Maximum zone-centre phonon frequency without LO shift and mean nearest-neighbour distance of crystals that contain selenium

I ran SevenNet-l3i5+D3(BJ) calculations in SevenNet for 12 crystals that contain selenium and collected their maximum zone-centre phonon frequency without LO shift and mean nearest-neighbour distance in the table below. The mean atomic mass in the table is not a calculated result. It follows directly from the chemical formula.

| crystal | structure | max. phonon at Γ, no LO shift (cm⁻¹) | mean atomic mass (u) | mean nearest-neighbour distance (Å) |
|---|---|---|---|---|
| GaIn3Se4 | P3m1 | 250.5 | 91 | 2.6098 |
| K2Li2GeSe4 | Fddd | 415.7 | 53 | 2.6118 |
| WMo2Se3S3 | Cm | 420.1 | 79 | 2.4473 |
| MgCd2HgSe4 | Cm | 271.5 | 96 | 2.6149 |
| LaAgSeO | P3m1 | 273.2 | 85 | 2.4558 |
| GeSeS | P3m1 | 323.0 | 61 | 2.4733 |
| Ga4Te2SeS | P3m1 | 270.5 | 81 | 2.5060 |
| Ca2Al2Se5 | P-3m1 | 479.1 | 59 | 2.5272 |
| Mo4Te3SeS4 | Cm | 423.9 | 81 | 2.4956 |
| Sc2AlGaSe6 | Cm | 318.4 | 66 | 2.5266 |
| MgCd3Te2Se2 | P3m1 | 252.9 | 97 | 2.6977 |
| Se3Cl2 | P2_1/c | 291.6 | 62 | 2.3277 |

Sorting the table by maximum zone-centre phonon frequency without LO shift puts most crystals in roughly the reverse order by mean atomic mass, so a higher maximum zone-centre phonon frequency without LO shift usually means a lower mean atomic mass. Not every crystal fits. Compared with Se3Cl2, Mo4Te3SeS4 has a higher maximum zone-centre phonon frequency without LO shift (423.9 cm⁻¹ versus 291.6 cm⁻¹) but a higher mean atomic mass (81 u versus 62 u). The same happens with WMo2Se3S3 and GeSeS. Although WMo2Se3S3 has the higher maximum zone-centre phonon frequency without LO shift (420.1 cm⁻¹ versus 323.0 cm⁻¹), its mean atomic mass is higher: 79 u against 61 u for GeSeS. With values of 415.7 cm⁻¹ and 423.9 cm⁻¹, K2Li2GeSe4 and Mo4Te3SeS4 are almost equal in maximum zone-centre phonon frequency without LO shift, yet their mean atomic mass differs clearly: 53 u against 81 u.